## Data brief: electron affinity, ionisation energy and band gap of films with (110) faces

This brief records the electron affinity, ionisation energy and band gap calculated for 17 films with (110) faces. All values came from HSE06@PBE calculations run in GPAW 26.7.0. Structure relaxation had been done earlier with LDA.

| crystal | crystal structure | film | electron affinity (eV) | ionisation energy (eV) | band gap (eV) |
|---|---|---|---|---|---|
| B5As2P3(110) | – | 8 Å, As at the surface | 4.4 | 5.59 | 1.20 |
| CdF2(110) | fluorite | 11.2 Å | 3.8 | 8.98 | 5.17 |
| GaSb(110) | zinc blende | 12.8 Å | 3.8 | 4.72 | 0.96 |
| AgInTe2(110) | I-42d | 9.0 Å | 3.7 | 5.52 | 1.80 |
| GaN(110) | – | 8 Å, Ga at the surface | 3.7 | 6.59 | 2.87 |
| ZnTe(110) | zinc blende | 6.4 Å | 3.5 | 5.62 | 2.10 |
| Mg3ZnS4(110) | P4/mmm | 12.7 Å | 3.5 | 5.87 | 2.36 |
| CdTe(110) | zinc blende | 9.1 Å | 3.4 | 5.64 | 2.22 |
| Al2Ga3N5(110) | – | 8 Å, Al at the surface | 3.3 | 6.22 | 2.94 |
| Ta2O5(110) | Cmmm | 3.7 Å | 3.2 | 7.92 | 4.74 |
| MgZnO2(110) | P4/mmm | 6.3 Å | 2.7 | 5.74 | 3.02 |
| AlN(110) | zinc blende | 18.5 Å | 2.4 | 6.58 | 4.16 |
| Na2S(110) | antifluorite | 20.3 Å | 2.0 | 5.37 | 3.37 |
| SrO(110) | rock salt | 3.6 Å | 1.2 | 4.38 | 3.18 |
| RbBr(110) | CsCl type | 22.4 Å | 1.1 | 6.05 | 5.00 |
| CsCl(110) | CsCl type | 8.4 Å | 0.8 | 6.41 | 5.63 |
| SrF2(110) | fluorite | 12.0 Å | 0.7 | 8.28 | 7.53 |

Across the table, the band gap ranged from 0.96 eV for GaSb(110) to 7.53 eV for SrF2(110). Crystals with a larger band gap mostly had a smaller electron affinity. An exception appeared between CdF2(110) and Al2Ga3N5(110). The band gap was 5.17 eV for CdF2(110) and 2.94 eV for Al2Ga3N5(110), but the electron affinity was 3.8 eV and 3.3 eV, so the electron affinity of CdF2(110) was larger. The 3 crystals that contain tellurium had a mean band gap of 2.04 eV. The others had a mean of 3.72 eV.